This entry records lattice parameter a, minimum optical phonon frequency and maximum zone-centre phonon frequency without LO shift of 11 crystals of space group P3m1 that contain carbon. The values were calculated with PBEsol, using CP2K. Unlike the other columns, the mean atomic mass followed directly from the formula.

```json
[
  {"crystal": "NbSiC2", "a (Å)": 3.20, "min. optical phonon at Γ (cm⁻¹)": 147.31, "mean atomic mass (u)": 36.3, "max. phonon at Γ, no LO shift (cm⁻¹)": 716},
  {"crystal": "Ge3C", "a (Å)": 3.61, "min. optical phonon at Γ (cm⁻¹)": 64.46, "mean atomic mass (u)": 57.5, "max. phonon at Γ, no LO shift (cm⁻¹)": 581},
  {"crystal": "ZrGeC2", "a (Å)": 3.46, "min. optical phonon at Γ (cm⁻¹)": 120.17, "mean atomic mass (u)": 47.0, "max. phonon at Γ, no LO shift (cm⁻¹)": 653},
  {"crystal": "HfTi2CN2", "a (Å)": 3.09, "min. optical phonon at Γ (cm⁻¹)": 146.56, "mean atomic mass (u)": 52.4, "max. phonon at Γ, no LO shift (cm⁻¹)": 648},
  {"crystal": "SiC", "a (Å)": 3.09, "min. optical phonon at Γ (cm⁻¹)": 177.72, "mean atomic mass (u)": 20.0, "max. phonon at Γ, no LO shift (cm⁻¹)": 909},
  {"crystal": "HfSiC2", "a (Å)": 3.35, "min. optical phonon at Γ (cm⁻¹)": 167.32, "mean atomic mass (u)": 57.6, "max. phonon at Γ, no LO shift (cm⁻¹)": 781},
  {"crystal": "SiGe3C2", "a (Å)": 3.63, "min. optical phonon at Γ (cm⁻¹)": -278.64, "mean atomic mass (u)": 45.0, "max. phonon at Γ, no LO shift (cm⁻¹)": 786},
  {"crystal": "MoSiC2", "a (Å)": 3.10, "min. optical phonon at Γ (cm⁻¹)": 155.27, "mean atomic mass (u)": 37.0, "max. phonon at Γ, no LO shift (cm⁻¹)": 777},
  {"crystal": "SiC3", "a (Å)": 2.82, "min. optical phonon at Γ (cm⁻¹)": 324.66, "mean atomic mass (u)": 16.0, "max. phonon at Γ, no LO shift (cm⁻¹)": 1107},
  {"crystal": "TiSiC2", "a (Å)": 3.24, "min. optical phonon at Γ (cm⁻¹)": 200.84, "mean atomic mass (u)": 25.0, "max. phonon at Γ, no LO shift (cm⁻¹)": 719},
  {"crystal": "ZrSiC2", "a (Å)": 3.37, "min. optical phonon at Γ (cm⁻¹)": 167.91, "mean atomic mass (u)": 35.8, "max. phonon at Γ, no LO shift (cm⁻¹)": 762}
]
```

On the whole, a larger lattice parameter a went with a lower minimum optical phonon frequency in this table. ZrSiC2 and HfTi2CN2 did not fit the tendency. ZrSiC2 had the larger lattice parameter a, 3.37 Å against 3.09 Å, and still the higher minimum optical phonon frequency, 167.91 cm⁻¹ against 146.56 cm⁻¹.

Of the crystals listed, SiGe3C2 had the largest lattice parameter a, 3.63 Å, and SiC3 the smallest lattice parameter a, 2.82 Å. The series TiSiC2 3.24 Å, ZrSiC2 3.37 Å, HfSiC2 3.35 Å replaced one element by the next in its group, and the lattice parameter a changed direction along the way. Ge3C and SiGe3C2 had nearly the same lattice parameter a (3.61 Å and 3.63 Å) but clearly different minimum optical phonon frequency: 64.46 cm⁻¹ against −278.64 cm⁻¹. Where the table showed a negative phonon frequency, that frequency was in fact imaginary, and the structure was not stable in this form.